Calculated with PBEsol in GPAW: transverse speed of sound, elastic constant C11, effective electron mass and longitudinal speed of sound of 11 crystals that contain zinc.

```
crystal       structure  transverse speed of sound (km/s)  C11 (GPa)  electron mass (mₑ)  longitudinal speed of sound (km/s)
LiZnP      half-Heusler                               3.8        138                0.31                                6.24
Ba2ZnTeO6         Fm-3m                               3.0        179                0.20                                5.54
Zn2BeSeS2          P3m1                               2.9        129                0.18                                5.48
ZnO         zinc blende                               2.6        171                0.11                                5.88
MgZn2SeS2         I-4m2                               2.6        111                0.17                                5.12
Zn3TeSe2          I-4m2                               2.2        104                0.09                                4.16
MgZn2Se3           P3m1                               2.2         95                0.11                                4.37
Zn3CdSe3S           R3m                               2.2        104                0.10                                4.33
Mg3ZnSe4          P-43m                               2.1         65                0.16                                4.47
MgZnSe2            P3m1                               2.1         82                0.13                                4.36
ZnCdHgS3           P3m1                               1.9         93                0.08                                4.01
```

Sorting by effective electron mass brings out a trend. A larger effective electron mass generally means a higher longitudinal speed of sound. MgZn2SeS2 and ZnO go against this. MgZn2SeS2 has the larger effective electron mass (0.17 mₑ against 0.11 mₑ), yet its longitudinal speed of sound is lower: 5.12 km/s against 5.88 km/s.